## Crystals of space group I4_1/amd: density, effective electron mass and mean nearest-neighbour distance

The following values of density, effective electron mass and mean nearest-neighbour distance were calculated for 11 crystals of space group I4_1/amd with PBEsol, using Quantum ESPRESSO.

```
crystal  density (g/cm³)  electron mass (mₑ)  mean nearest-neighbour distance (Å)
LiAlO2               3.5               0.447                               1.9014
YGaN2                6.3               0.408                               2.0447
LiYO2                4.2               0.477                               2.2228
HfGeO4               7.5               0.446                               1.8105
LiScO2               3.5               0.679                               2.0903
BaCu2O2              6.1               0.330                               1.9792
YAlN2                5.1               0.331                               2.0413
SrCu2O2              5.7               0.283                               1.9490
HfO2                 8.4               0.599                               2.0558
YInN2                7.1               0.180                               2.2966
Li3GaN2              2.9               0.359                               1.9073
```

No consistent relation between the effective electron mass and the density is apparent here. Crystals that contain oxygen, 7 in number, average an effective electron mass of 0.466 mₑ. The rest average 0.320 mₑ. Down one group of the periodic table, the series YAlN2 0.331 mₑ, YGaN2 0.408 mₑ, YInN2 0.180 mₑ shows no consistent direction in the effective electron mass. LiScO2 shows the largest effective electron mass, 0.679 mₑ, while YInN2 shows the smallest effective electron mass, 0.180 mₑ.